Values of mean nearest-neighbour distance and Debye temperature for 10 crystals of three elements follow. They were calculated with PBEsol in VASP 6.6.1.

```
crystal  structure  mean nearest-neighbour distance (Å)  elastic Debye temperature (K)
YSc4N5        I4/m                                 2.21                            816
TiMoP2        Imm2                                 2.44                            588
BaCaS2      P4/mmm                                 3.02                            318
Pt2SiGe       P4mm                                 2.48                            307
Ba3CdO4      Pm-3m                                 2.67                            298
ScAlP2        P3m1                                 2.41                            294
AlGaSe3        R32                                 2.53                            291
Sn2SeS        R-3m                                 2.90                            269
K2BrF       P4/mmm                                 3.07                            219
CsKCl2      P4/mmm                                 3.32                            167
```

A higher Debye temperature tends to go with a smaller mean nearest-neighbour distance, with some exceptions. Compared with ScAlP2, BaCaS2 has the higher Debye temperature (318 K against 294 K), yet its mean nearest-neighbour distance of 3.02 Å is larger than the 2.41 Å of ScAlP2. The mean nearest-neighbour distance ranges from 2.21 Å for YSc4N5 to 3.32 Å for CsKCl2.